# Calculated maximum shift of a host atom and density of states near the Fermi level of oxygen interstitials

The following table gives the maximum shift of a host atom and density of states near the Fermi level of 12 oxygen interstitials. Every value in it was calculated with PBEsol in VASP 6.6.1.

| crystal | crystal structure | defect | max. shift of a host atom (Å) | DOS within 0.4 eV of the Fermi level (states/eV per atom) |
|---|---|---|---|---|
| SiGe3Sn2 | P3m1 | O interstitial, cell of 25 atoms | 0.54 | 0.07 |
| Si7C | Amm2 | O interstitial, cell of 33 atoms | 0.38 | 0.12 |
| W3MoSi8 | Cmmm | O interstitial, cell of 25 atoms | 0.21 | 0.17 |
| Al3Pt2 | P-3m1 | O interstitial, cell of 31 atoms | 0.29 | 0.21 |
| TaNbO3 | Cm | O interstitial, cell of 31 atoms | 1.06 | 0.25 |
| Cu3Ge | P-6m2 | O interstitial, cell of 37 atoms | 0.24 | 0.28 |
| SnP | rock salt | O interstitial, cell of 33 atoms | 0.67 | 0.34 |
| Hf2TiNbN4 | Pmmm | O interstitial, cell of 33 atoms | 0.48 | 0.36 |
| NaBi | P4/mmm | O interstitial, cell of 33 atoms | 0.32 | 0.38 |
| CaSi | Cmcm | O interstitial, cell of 33 atoms | 0.20 | 0.39 |
| ScIn3 | Cu3Au type | O interstitial, cell of 33 atoms | 0.21 | 0.44 |
| LaHg2 | P6/mmm | O interstitial, −1% biaxial strain in the (0001) plane, cell of 37 atoms | 0.67 | 0.66 |

Knowing the maximum shift of a host atom of a crystal in this table tells us little about its density of states near the Fermi level.